Calculated ionisation energy, surface energy, minimum direct gap and mean nearest-neighbour distance of films that contain thallium

The values in the table are the ionisation energy, surface energy, minimum direct gap and mean nearest-neighbour distance of 9 films that contain thallium, each calculated with PBEsol in the unnamed code.

| crystal | crystal structure | film | ionisation energy (eV) | surface energy (J/m²) | minimum direct gap (eV) | mean nearest-neighbour distance (Å) |
|---|---|---|---|---|---|---|
| RbTlTe(010) | Pnma | 10.2 Å | 3.802 | 0.21 | 1.3 | 3.24 |
| TlBi(110) | zinc blende | 4.8 Å | 4.262 | 0.22 | 0.7 | 2.94 |
| TlAgTe(010) | Pnma | 7.3 Å | 4.516 | 0.29 | 0.6 | 2.88 |
| TlBiTe2(11-20) | R-3m | 4.5 Å | 4.710 | 0.27 | 1.0 | 2.97 |
| TlAgSe(010) | Pnma | 11.5 Å | 4.733 | 0.35 | 0.9 | 2.74 |
| In2TlP3(11-20) | P3m1 | 6.3 Å | 5.133 | 0.66 | 1.0 | 2.54 |
| InTlS2(100) | I4/mcm | 15.5 Å | 5.688 | 0.20 | 0.9 | 2.68 |
| ScTlS2(11-20) | P6_3/mmc | 3.7 Å | 5.768 | 0.47 | 2.4 | 2.59 |
| VTlO3(010) | Pbcm | 21.9 Å | 6.940 | 0.23 | 2.7 | 1.90 |

Among these crystals, RbTlTe(010) had the largest mean nearest-neighbour distance, at 3.24 Å, and VTlO3(010) the smallest, at 1.90 Å. Broadly, the crystals with the larger mean nearest-neighbour distances were those with the lower ionisation energies. A counterexample came from TlBiTe2(11-20) and TlBi(110): with 2.97 Å the mean nearest-neighbour distance of TlBiTe2(11-20) was larger than the 2.94 Å of TlBi(110), but its ionisation energy of 4.710 eV was higher than 4.262 eV.